For 12 crystals of space group P4/mmm that contain oxygen, the table reports band gaps as obtained from calculations with optB88-vdW. These calculations were carried out in VASP 6.6.1. Before these calculations, all structures had been relaxed with PBEsol. The mean atomic mass is included for reference. It is obtained from the formula rather than computed.

```json
[
  {"crystal": "Zn2Cd2SO3", "mean atomic mass (u)": 54, "band gap (eV)": 0.00},
  {"crystal": "LuYAl2O6", "mean atomic mass (u)": 41, "band gap (eV)": 3.02},
  {"crystal": "SrTiSnPbO6", "mean atomic mass (u)": 56, "band gap (eV)": 1.81},
  {"crystal": "Sr2ZrSnO6", "mean atomic mass (u)": 48, "band gap (eV)": 2.82},
  {"crystal": "SrCaPb2O6", "mean atomic mass (u)": 64, "band gap (eV)": 0.00},
  {"crystal": "BaZr2PbO6", "mean atomic mass (u)": 62, "band gap (eV)": 3.39},
  {"crystal": "SrHfSnPbO6", "mean atomic mass (u)": 69, "band gap (eV)": 2.14},
  {"crystal": "LaYAl2O6", "mean atomic mass (u)": 38, "band gap (eV)": 3.26},
  {"crystal": "YScAl2O6", "mean atomic mass (u)": 28, "band gap (eV)": 1.82},
  {"crystal": "SrAl2SnO6", "mean atomic mass (u)": 36, "band gap (eV)": 0.00},
  {"crystal": "Zr2SnPbO6", "mean atomic mass (u)": 60, "band gap (eV)": 2.13},
  {"crystal": "Sr2ZrMoO6", "mean atomic mass (u)": 46, "band gap (eV)": 0.00}
]
```

Within this table, the mean atomic mass and the band gap show no evident correlation. A mean band gap of 2.70 eV is found for the 3 crystals that contain yttrium. The other crystals give a mean of 1.37 eV.